Results for crystals of space group P-3m1: minimum direct gaps

We calculated the minimum direct gaps of 21 crystals of space group P-3m1 with rev-vdW-DF2, using Quantum ESPRESSO, and collected the results in this table. No calculation is needed for the mean atomic mass, since the formula fixes it.

```
crystal     minimum direct gap (eV)  mean atomic mass (u)
Ge2P2Te5                       0.28                  93.9
In2SeS                         0.42                  85.2
TiSnS4                         0.57                  49.1
WMoO4                          1.24                  57.3
GeSiC2                         1.50                  31.2
In2Ge2S5                       0.78                  59.5
ZnHgSe2                        0.22                 106.0
GeAs4Te6S                      0.38                  97.5
ZnHgS2                         0.39                  82.5
HfSn4Se10                      0.75                  96.2
ZrSnSe4                        0.79                  87.6
GeSnS4                         0.98                  53.3
SnBi4Te7                       0.32                 154.0
In2GeBi2S7                     0.91                  78.7
Y2Ge2O5                        0.94                  44.8
HfSeS                          1.49                  96.5
Ga2SeS                         1.03                  62.6
Lu2Ge2Te5                      0.93                 125.9
PtSn2Se2S4                     1.07                  79.9
B2SbN3                         1.80                  30.9
Al2SeS                         2.28                  41.2
```

Al2SeS comes out on top for minimum direct gap with 2.28 eV, while ZnHgSe2 sits at the bottom with 0.22 eV. On the whole, a larger minimum direct gap goes along with a lower mean atomic mass in this table. Not every pair fits. The minimum direct gap of HfSeS is larger than that of TiSnS4 (1.49 eV against 0.57 eV), and still the mean atomic mass of HfSeS is higher (96.5 u against 49.1 u). A further case is Lu2Ge2Te5 compared with ZnHgS2. With 0.93 eV against 0.39 eV, the minimum direct gap of Lu2Ge2Te5 is larger, yet its mean atomic mass is higher: 125.9 u for Lu2Ge2Te5 and 82.5 u for ZnHgS2. On average, the minimum direct gap is 0.48 eV for the 4 crystals that contain tellurium and 1.01 eV for the rest.